Maximum zone-centre phonon frequency without LO shift, minimum optical phonon frequency and lattice parameter a in crystals of space group F-43m that contain oxygen

For 13 crystals of space group F-43m that contain oxygen, the table gives the maximum zone-centre phonon frequency without LO shift, minimum optical phonon frequency and lattice parameter a as calculated with MACE-MPA-0+D3(BJ) in MACE. The formula fixes the mean atomic mass, so no calculation enters it.

```
crystal     mean atomic mass (u)  max. phonon at Γ, no LO shift (cm⁻¹)  min. optical phonon at Γ (cm⁻¹)  a (Å)
SrLaTaZnO6                  56.9                                   854                           -235.9  8.020
ZnIn4CdO8                   54.6                                   613                             74.2  9.131
SrLaZnSbO6                  51.0                                   780                           -226.8  8.006
CaTaSbO6                    48.8                                   925                           -180.5  7.874
CaTaNbO6                    45.5                                   963                           -179.4  7.930
ZnTeO4                      42.8                                   830                            -99.2  8.731
ZnGa4CdO8                   41.8                                   719                            119.0  8.545
SnSiO4                      35.1                                  1045                           -138.8  8.177
Sc4ZnCdO8                   34.7                                   641                            112.9  8.881
Mg4HfSiO8                   30.8                                   807                            145.1  8.395
TiGeO4                      30.7                                   945                            -86.5  8.196
ZnAl4CdO8                   29.6                                   809                            156.3  8.261
CaSO4                       22.7                                  1062                            -66.1  8.482
```

The lattice parameter a and the minimum optical phonon frequency mostly go up together in this table. ZnIn4CdO8 and ZnAl4CdO8 break the tendency. The lattice parameter a is larger for ZnIn4CdO8 (9.131 Å, against 8.261 Å), while the minimum optical phonon frequency is lower for ZnIn4CdO8 (74.2 cm⁻¹, against 156.3 cm⁻¹). The lattice parameter a is largest for ZnIn4CdO8 and smallest for CaTaSbO6: 9.131 Å against 7.874 Å.

Read the negative entries in the table as imaginary frequencies. Wherever one appears, the structure is unstable as given.